# The elastic constant C12 and longitudinal speed of sound of crystals with the cubic perovskite structure from calculation

Calculations with r2SCAN in the unnamed code gave the elastic constant C12 and longitudinal speed of sound for 10 crystals with the cubic perovskite structure, which are tabulated below.

| crystal | C12 (GPa) | longitudinal speed of sound (km/s) |
|---|---|---|
| YAlO3 | 128 | 8.855 |
| NaSbO3 | 66 | 7.961 |
| AlRuO3 | 139 | 7.882 |
| BaNbO3 | 108 | 6.849 |
| CsSnF3 | 28 | 3.854 |
| CsSnCl3 | 10 | 3.434 |
| CsSnBr3 | 8 | 2.938 |
| RbSnI3 | 5 | 2.643 |
| CsSnI3 | 5 | 2.601 |
| RbPbI3 | 5 | 2.445 |

The calculations placed YAlO3 at the top of the range in longitudinal speed of sound, with 8.855 km/s, and RbPbI3 at the bottom, with 2.445 km/s. Crystals with a higher longitudinal speed of sound mostly showed a higher elastic constant C12 as well. The comparison of YAlO3 with AlRuO3 ran counter to this: a longitudinal speed of sound of 8.855 km/s against 7.882 km/s came with an elastic constant C12 of 128 GPa against 139 GPa, so the elastic constant C12 of YAlO3 was lower. Averaged over the 4 crystals that contain oxygen, the longitudinal speed of sound was 7.887 km/s. The remaining crystals averaged 2.986 km/s. The longitudinal speed of sound decreased monotonically down the group in the series CsSnF3 3.854 km/s, CsSnCl3 3.434 km/s, CsSnBr3 2.938 km/s, CsSnI3 2.601 km/s.